## Table of ionisation energy and minimum direct gap for films with (010) faces that contain oxygen

The table lists the ionisation energy and minimum direct gap of 6 films with (010) faces that contain oxygen. All values were calculated with PBE0@PBE in GPAW 26.7.0. The crystal structures were relaxed beforehand with a different method, PBE.

| crystal | crystal structure | film | ionisation energy (eV) | minimum direct gap (eV) |
|---|---|---|---|---|
| SiO2(010) | Cc | 4.4 Å | 10.044 | 8.0 |
| SiGeO4(010) | Cmmm | 6.2 Å | 9.733 | 5.0 |
| Li3Zn2SbO6(010) | C2/m | 9.2 Å | 7.532 | 4.9 |
| MgBe3O4(010) | Cm | 4.3 Å | 7.532 | 6.0 |
| Ta2O5(010) | Pmmn | 13.1 Å | 7.233 | 4.5 |
| LaYO3(010) | P2_1/m | 5.7 Å | 5.447 | 4.8 |

The ionisation energy and the minimum direct gap tend to rise together. A higher ionisation energy mostly goes with a larger minimum direct gap. One exception is SiGeO4(010). It has a higher ionisation energy than MgBe3O4(010) (9.733 eV against 7.532 eV), but a smaller minimum direct gap (5.0 eV against 6.0 eV). The minimum direct gap ranges from 4.5 eV for Ta2O5(010) to 8.0 eV for SiO2(010).